**The maximum atomic spin moment and mean nearest-neighbour distance of crystals of space group P2/m**

The table lists 16 crystals of space group P2/m with their maximum atomic spin moment and mean nearest-neighbour distance. All values were calculated with PBE in VASP 6.6.1.

```json
[
  {"crystal": "Li4MnCuO4", "max. spin moment of an atom (μB)": 3.1, "mean nearest-neighbour distance (Å)": 1.9434},
  {"crystal": "Fe2Ni8PdPt", "max. spin moment of an atom (μB)": 3.0, "mean nearest-neighbour distance (Å)": 2.5031},
  {"crystal": "Cr2CuS4", "max. spin moment of an atom (μB)": 2.7, "mean nearest-neighbour distance (Å)": 2.3892},
  {"crystal": "Li2CoGeO4", "max. spin moment of an atom (μB)": 2.5, "mean nearest-neighbour distance (Å)": 2.0011},
  {"crystal": "MnFeCoNi", "max. spin moment of an atom (μB)": 2.1, "mean nearest-neighbour distance (Å)": 2.4729},
  {"crystal": "MnFe2Ni", "max. spin moment of an atom (μB)": 1.9, "mean nearest-neighbour distance (Å)": 2.4682},
  {"crystal": "Li2VGaO4", "max. spin moment of an atom (μB)": 1.8, "mean nearest-neighbour distance (Å)": 2.0467},
  {"crystal": "Li2VAlO4", "max. spin moment of an atom (μB)": 1.8, "mean nearest-neighbour distance (Å)": 1.9949},
  {"crystal": "Hf2TaVO8", "max. spin moment of an atom (μB)": 1.8, "mean nearest-neighbour distance (Å)": 2.0058},
  {"crystal": "CoCu3Au2", "max. spin moment of an atom (μB)": 1.7, "mean nearest-neighbour distance (Å)": 2.6097},
  {"crystal": "Hf2TiVO8", "max. spin moment of an atom (μB)": 1.0, "mean nearest-neighbour distance (Å)": 1.9831},
  {"crystal": "Mg5CuO6", "max. spin moment of an atom (μB)": 0.6, "mean nearest-neighbour distance (Å)": 2.0700},
  {"crystal": "Hf2TiTaO8", "max. spin moment of an atom (μB)": 0.5, "mean nearest-neighbour distance (Å)": 2.0300},
  {"crystal": "Pt3RhO8", "max. spin moment of an atom (μB)": 0.4, "mean nearest-neighbour distance (Å)": 2.0111},
  {"crystal": "Al6CoNi5", "max. spin moment of an atom (μB)": 0.3, "mean nearest-neighbour distance (Å)": 2.4911},
  {"crystal": "Hf2TiNbO8", "max. spin moment of an atom (μB)": 0.3, "mean nearest-neighbour distance (Å)": 2.0305}
]
```

No clear link between the mean nearest-neighbour distance and the maximum atomic spin moment appears in these results.